The table below lists the density of states near the Fermi level, Poisson's ratio and minimum optical phonon frequency of 9 crystals that contain carbon, all calculated with LDA in GPAW.

| crystal | DOS within 0.2 eV of the Fermi level (states/eV per atom) | Poisson's ratio | min. optical phonon at Γ (cm⁻¹) |
|---|---|---|---|
| TaNbC2 (P-3m1) | 0.444 | 0.268 | 79.76 |
| ZrTaCN (P4/mmm) | 0.317 | 0.235 | 181.62 |
| HfTaC2 (P-3m1) | 0.290 | 0.245 | 43.83 |
| NbSiC2 (P-4m2) | 0.617 | 0.388 | 193.93 |
| TaMoC2 (P-3m1) | 0.551 | 0.251 | 142.58 |
| Ge3C (P-4m2) | 0.103 | 0.244 | 98.63 |
| ScB2C2 (P4/mbm) | 0.167 | 0.246 | 188.17 |
| HfTaC2 (P4/mmm) | 0.267 | 0.205 | 165.46 |
| Ta3InC (Pm-3m) | 1.323 | 0.455 | 118.98 |

A higher density of states near the Fermi level mostly comes with a higher Poisson's ratio in this table, though not in every case. Counterexample: ZrTaCN, density of states near the Fermi level 0.317 states/eV per atom, Poisson's ratio 0.235, against ScB2C2, density of states near the Fermi level 0.167 states/eV per atom, Poisson's ratio 0.246. The density of states near the Fermi level is higher for ZrTaCN, the Poisson's ratio lower. The highest Poisson's ratio in the table belongs to Ta3InC (0.455). The lowest Poisson's ratio belongs to HfTaC2 (P4/mmm) (0.205).